Calculations with PBE in ABINIT 10.8.3 yield the band gap, density and formation energy of 12 crystals of three elements, which the table collects.

| crystal | band gap (eV) | density (g/cm³) | formation energy (eV/atom) |
|---|---|---|---|
| ZnBeS2 (P-4m2) | 3.17 | 3.348 | -0.911 |
| GaAuBi2 (P4/mmm) | 0.00 | 11.309 | 0.080 |
| MgCN2 (R-3m) | 3.78 | 2.389 | -0.650 |
| ZrPtS4 (Imma) | 0.52 | 5.245 | -0.849 |
| ZrTiH2 (Pmmm) | 0.00 | 5.055 | -0.374 |
| YScO3 (R3c) | 4.59 | 4.626 | -3.517 |
| Nb6SnSb (Pm-3) | 0.00 | 8.847 | -0.232 |
| BaRh2B2 (I4/mmm) | 0.00 | 6.864 | -0.488 |
| Ta2AlB6 (R-3m) | 0.00 | 9.266 | -0.455 |
| Cs2SnI6 (Fm-3m) | 0.22 | 4.362 | -1.068 |
| GaIn2Sb3 (I-4m2) | 0.00 | 5.351 | -0.119 |
| CaSnO3 (cubic perovskite) | 1.34 | 5.136 | -2.007 |

With 11.309 g/cm³, GaAuBi2 has the highest density of all, while the density of MgCN2, 2.389 g/cm³, is the lowest in the table. In most cases, where the band gap is larger, the density is lower. ZrPtS4 and ZrTiH2 depart from this pattern. The band gap is larger for ZrPtS4 (0.52 eV) than for ZrTiH2 (0.00 eV), yet the density of ZrPtS4, at 5.245 g/cm³, is higher than the 5.055 g/cm³ found for ZrTiH2. The tendency also fails for YScO3 and ZnBeS2. Of the two, YScO3 has the larger band gap, at 4.59 eV against 3.17 eV, while its density (4.626 g/cm³) is higher than that of ZnBeS2 (3.348 g/cm³). As a rule, PBE underestimates band gaps relative to measurement.